# Formation energies of crystals of space group C2/m

We calculated the formation energies of 7 crystals of space group C2/m. The method was PBE. The calculations ran in GPAW 26.7.0. The column with the mean atomic mass needs no calculation. The formula determines it.

```json
[
  {"crystal": "Ge3C", "mean atomic mass (u)": 57.48, "formation energy (eV/atom)": 0.43},
  {"crystal": "NiCu4", "mean atomic mass (u)": 62.58, "formation energy (eV/atom)": 0.01},
  {"crystal": "Co3Bi2P2", "mean atomic mass (u)": 93.82, "formation energy (eV/atom)": -0.06},
  {"crystal": "Co2NiRuSi8", "mean atomic mass (u)": 41.86, "formation energy (eV/atom)": -0.39},
  {"crystal": "Pt6SiGe3", "mean atomic mass (u)": 141.65, "formation energy (eV/atom)": -0.46},
  {"crystal": "Ti5SnP6", "mean atomic mass (u)": 45.32, "formation energy (eV/atom)": -0.86},
  {"crystal": "ZrTa2N3", "mean atomic mass (u)": 82.52, "formation energy (eV/atom)": -1.17}
]
```

The mean atomic mass does not tell us much about the formation energy here. Ge3C has the highest formation energy, with 0.43 eV/atom. ZrTa2N3 has the lowest, with -1.17 eV/atom.